Computed maximum atomic spin moment and maximum gap near the Fermi level of point defects in crystals that contain nickel

The table summarizes the maximum atomic spin moment and maximum gap near the Fermi level computed for 6 point defects in crystals that contain nickel, using the r2SCAN method as implemented in VASP 6.6.1. The crystal structures had been relaxed beforehand with PBE.

| crystal | crystal structure | defect | max. spin moment of an atom (μB) | max. gap near the Fermi level (eV) |
|---|---|---|---|---|
| Sr2NiTeO6 | I4/m | H interstitial, cell of 31 atoms | 1.59 | 1.03 |
| K2NiF4 | I4/mmm | F vacancy (2-fold site), cell of 27 atoms | 1.72 | 0.70 |
| RbNiCl3 | P6_3/mmc | Ni interstitial, cell of 31 atoms | 1.57 | 0.72 |
| Ga2NiS4 | – | In-doped, sheet, cell of 28 atoms | 1.40 | 1.11 |
| MnNiO3 | R-3 | 25% Mg | 3.06 | 0.83 |
| MgNiO2 | R-3m | Ni vacancy, cell of 27 atoms | 1.46 | 2.06 |

A broad inverse correlation between maximum gap near the Fermi level and maximum atomic spin moment is observed, with a larger maximum gap near the Fermi level mostly going together with a smaller maximum atomic spin moment. This tendency is not followed by the H interstitial in Sr2NiTeO6 and the Ni interstitial in RbNiCl3. Although the maximum gap near the Fermi level of the H interstitial in Sr2NiTeO6 is larger (1.03 eV against 0.72 eV), its maximum atomic spin moment of 1.59 μB is larger than the 1.57 μB of the Ni interstitial in RbNiCl3. With 3.06 μB, the maximum atomic spin moment of MnNiO3 with 25% Mg is the largest in the set. The smallest maximum atomic spin moment, 1.40 μB, is calculated for In-doped Ga2NiS4.